What follows is a table of volume per atom and density for 8 crystals of space group Pmma that contain platinum, computed with PET-OMat-S in UPET. Mean atomic mass in the table comes from the formula, not from the calculations.

| crystal | volume per atom (Å³) | mean atomic mass (u) | density (g/cm³) |
|---|---|---|---|
| PtMo | 15.356 | 145.5 | 15.736 |
| NbPt | 16.579 | 144.0 | 14.422 |
| Pt2SiGe | 15.753 | 122.7 | 12.936 |
| Ni2PtRu3 | 13.173 | 102.6 | 12.935 |
| TiPt | 15.668 | 121.5 | 12.874 |
| FeNi2Pt | 12.425 | 92.1 | 12.306 |
| HfPtSi2 | 16.321 | 107.4 | 10.931 |
| ZrPtSi2 | 16.626 | 85.6 | 8.551 |

Volume per atom and density show no clear relation here. Density is the mean atomic mass divided by the volume per atom. With mass in u and volume in Å³, multiplying by 1.6605 gives g/cm³. For FeNi2Pt the volume per atom is 12.425 Å³, the smallest in the set, whereas ZrPtSi2 reaches 16.626 Å³, the largest. Similar volume per atom doesn't guarantee similar density. For NbPt and ZrPtSi2, the volume per atom is 16.579 Å³ and 16.626 Å³, while the density is 14.422 g/cm³ and 8.551 g/cm³.